The table lists gap between filled and empty levels and distance to the site's neighbours for 6 nitrogen-doped crystals, calculated with PBEsol in the unnamed code.

| crystal | crystal structure | defect | gap between filled and empty levels (eV) | mean distance to neighbours (Å) |
|---|---|---|---|---|
| Tl2O | – | N-doped, sheet, cell of 36 atoms | 0.12 | 2.508 |
| KY2CuS4 | Cmcm | N-doped, cell of 32 atoms | 0.00 | 2.450 |
| Ba2ZrSnO6 | P4/mmm | N-doped, cell of 40 atoms | 0.29 | 2.113 |
| K2TaSbO6 | Fm-3m | N-doped, cell of 40 atoms | 0.00 | 1.997 |
| Ba3SrMo4O16 | P1 | N-doped, cell of 48 atoms | 0.48 | 1.827 |
| SiGeO4 | C2 | N-doped, cell of 36 atoms | 0.69 | 1.701 |

The distance to the site's neighbours and the gap between filled and empty levels tend to move in opposite directions: a larger distance to the site's neighbours usually comes with a smaller gap between filled and empty levels. An exception appears with N-doped Tl2O (distance to the site's neighbours 2.508 Å, gap between filled and empty levels 0.12 eV) and N-doped K2TaSbO6 (distance to the site's neighbours 1.997 Å, gap between filled and empty levels 0.00 eV): the crystal with the larger distance to the site's neighbours, N-doped Tl2O, has the larger gap between filled and empty levels.